The table contains 6 crystals of two elements together with their density of states at the Fermi level, maximum zone-centre phonon frequency without LO shift and density of states near the Fermi level, which were calculated with r2SCAN in GPAW. The mean atomic mass in the table was not a result of the calculations but followed directly from the formula of each crystal.

```
crystal           DOS at the Fermi level (states/eV per atom)  max. phonon at Γ, no LO shift (cm⁻¹)  mean atomic mass (u)  DOS within 0.2 eV of the Fermi level (states/eV per atom)
WC (WC type)                                              0.1                                618.77                    98                                                       0.13
NiSi2 (fluorite)                                          0.3                                333.17                    38                                                       0.27
NiSi (Pmmn)                                               0.3                                424.20                    43                                                       0.26
MoC (WC type)                                             0.2                                596.97                    54                                                       0.20
RuSi2 (fluorite)                                          0.8                                258.43                    52                                                       0.70
CoSi2 (fluorite)                                          0.3                                348.18                    38                                                       0.32
```

I found that a higher density of states near the Fermi level usually went together with a higher density of states at the Fermi level. The highest density of states at the Fermi level in the table was found for RuSi2, at 0.8 states/eV per atom, while the lowest density of states at the Fermi level was that of WC, at 0.1 states/eV per atom.